### Results for crystals of two elements: volume per atom and density of states near the Fermi level

Listed below are 14 crystals of two elements together with their volume per atom and density of states near the Fermi level. These quantities were computed with rev-vdW-DF2, and the calculations were run in Quantum ESPRESSO. The mean atomic mass given in the table is not a result of the calculations. It follows directly from the chemical formula.

```
crystal            volume per atom (Å³)  mean atomic mass (u)  DOS within 0.2 eV of the Fermi level (states/eV per atom)
BN (WC type)                      5.921                    12                                                        0.2
FeS (NiAs type)                  12.080                    44                                                        1.0
ZrS2 (P6_3/mmc)                  22.375                    52                                                        0.2
LaC2 (I4/mmm)                    16.822                    54                                                        0.3
Se2C (P6_3/mmc)                  16.178                    57                                                        0.6
YCl (zinc blende)                29.405                    62                                                        1.2
YCl (CsCl type)                  20.341                    62                                                        0.4
GaNi (CsCl type)                 12.118                    64                                                        0.4
HfC (P3m1)                       14.154                    95                                                        0.3
WN (WC type)                     10.257                    99                                                        0.5
LiIr (WC type)                   13.363                   100                                                        0.7
TaAs (P6_3/mmc)                  21.688                   128                                                        0.6
TiW4 (R-3m)                      15.802                   157                                                        0.4
W4Mo (R-3m)                      15.874                   166                                                        0.5
```

Among the crystals in the table, YCl (zinc blende) has the largest volume per atom, at 29.405 Å³, and BN has the smallest volume per atom, at 5.921 Å³. No evident connection between the volume per atom and the density of states near the Fermi level can be discerned in these data. For FeS the volume per atom is 12.080 Å³ and for GaNi it is 12.118 Å³, almost the same value, while the density of states near the Fermi level amounts to 1.0 states/eV per atom for the former and 0.4 states/eV per atom for the latter.